Density of states near the Fermi level, change in volume per atom, substitution energy and distance to the site's neighbours across lanthanum-doped crystals

Using VASP 6.6.1 with r2SCAN, we calculated the density of states near the Fermi level, change in volume per atom, substitution energy and distance to the site's neighbours of 13 lanthanum-doped crystals. The table summarises these values.

| crystal | crystal structure | defect | DOS within 0.4 eV of the Fermi level (states/eV per atom) | change in volume (%) | substitution energy (eV) | mean distance to neighbours (Å) |
|---|---|---|---|---|---|---|
| W | bcc | La-doped, cell of 32 atoms | 0.439 | 1.618 | 4.5 | 2.804 |
| YB2 | P6/mmm | La-doped, cell of 24 atoms | 0.324 | 2.308 | 1.7 | 2.797 |
| Y5Ir3 | P4/ncc | La-doped, cell of 32 atoms | 0.634 | 0.694 | 0.5 | 3.172 |
| YC2 | I4/mmm | La-doped, cell of 24 atoms | 0.260 | 2.852 | 0.4 | 2.724 |
| YB2C2 | P4/mbm | La-doped, cell of 40 atoms | 0.172 | 1.864 | 0.3 | 2.778 |
| YMg | CsCl type | La-doped, cell of 32 atoms | 0.959 | 0.753 | 0.1 | 3.352 |
| KHg2 | Imma | La-doped, cell of 24 atoms | 0.559 | -3.882 | -0.1 | 3.763 |
| ThPt2 | cubic Laves | La-doped, cell of 24 atoms | 0.675 | 0.021 | -0.3 | 3.275 |
| SrAg2Si2 | I4/mmm | La-doped, cell of 25 atoms | 0.292 | -0.465 | -0.9 | 3.354 |
| SrSi2 | I4_1/amd | La-doped, cell of 30 atoms | 0.266 | -0.364 | -1.1 | 3.278 |
| YB6 | Pm-3m | La-doped, cell of 56 atoms | 0.120 | 0.593 | -1.1 | 3.019 |
| BaPtSi3 | I4mm | La-doped, cell of 25 atoms | 0.305 | -1.529 | -1.2 | 3.333 |
| SrPd5 | P6/mmm | La-doped, cell of 36 atoms | 0.788 | -0.129 | -1.4 | 3.340 |

There is a general tendency for the change in volume per atom to be larger in crystals whose substitution energy is higher. Not every pair follows this. Although La-doped KHg2 has a higher substitution energy than La-doped SrPd5 (-0.1 eV against -1.4 eV), its change in volume per atom is smaller (-3.882 % against -0.129 %). The 3 crystals that contain strontium have a mean substitution energy of -1.1 eV, while the others have a mean of 0.5 eV.

The defects are neutral, and their energies refer to atoms exchanged with the pure elements.